## The maximum atomic spin moment, degree of spin polarisation near the Fermi level and density of states near the Fermi level of crystals of four elements from calculation

The table below lists the maximum atomic spin moment, degree of spin polarisation near the Fermi level and density of states near the Fermi level of 9 crystals of four elements, all calculated with PBEsol in GPAW 26.7.0. Before these calculations, the structures had been relaxed with another method, LDA.

```
crystal              max. spin moment of an atom (μB)  degree of spin polarisation (%)  DOS within 0.2 eV of the Fermi level (states/eV per atom)
La2AlFeO6 (P4/mmm)                               1.12                               77                                                       0.31
VCu2BrN2 (P-6m2)                                 0.44                                6                                                       0.71
Fe2Pd4SiGe (P4/mmm)                              2.64                               65                                                       0.98
KTiSeS (Pmm2)                                    0.70                               78                                                       0.66
AlRuBi2O6 (I4/m)                                 0.74                               77                                                       0.47
Cs2TlNiF6 (Fm-3m)                                0.97                              100                                                       0.22
CsTiSeS (Pmm2)                                   0.67                               76                                                       0.72
AlFeBi2O6 (I4/m)                                 0.86                               98                                                       0.48
TiFeCoRe (P4mm)                                  1.51                               28                                                       1.24
```

As a rule, though not without exceptions, the crystals whose density of states near the Fermi level is higher have a lower degree of spin polarisation near the Fermi level. Look at Fe2Pd4SiGe and VCu2BrN2 to see that the rule is not strict: Fe2Pd4SiGe has a higher density of states near the Fermi level (0.98 states/eV per atom against 0.71 states/eV per atom), but a higher degree of spin polarisation near the Fermi level (65 % against 6 %). We see a further exception when AlFeBi2O6 is compared with La2AlFeO6. Here AlFeBi2O6 has the higher density of states near the Fermi level, 0.48 states/eV per atom against 0.31 states/eV per atom for La2AlFeO6. Its degree of spin polarisation near the Fermi level, however, is higher: 98 % for AlFeBi2O6 and 77 % for La2AlFeO6. VCu2BrN2 and CsTiSeS have nearly the same density of states near the Fermi level, 0.71 states/eV per atom and 0.72 states/eV per atom, but clearly different values of degree of spin polarisation near the Fermi level: 6 % and 76 %. At one end of the range is TiFeCoRe, whose density of states near the Fermi level is highest in the table at 1.24 states/eV per atom, and at the other end is Cs2TlNiF6, whose density of states near the Fermi level is lowest, at 0.22 states/eV per atom. If we separate out the 3 crystals that contain titanium, their density of states near the Fermi level averages 0.87 states/eV per atom, against 0.53 states/eV per atom for the others. These results do not show that every crystal listed can be made. Some of them have so far existed only on paper.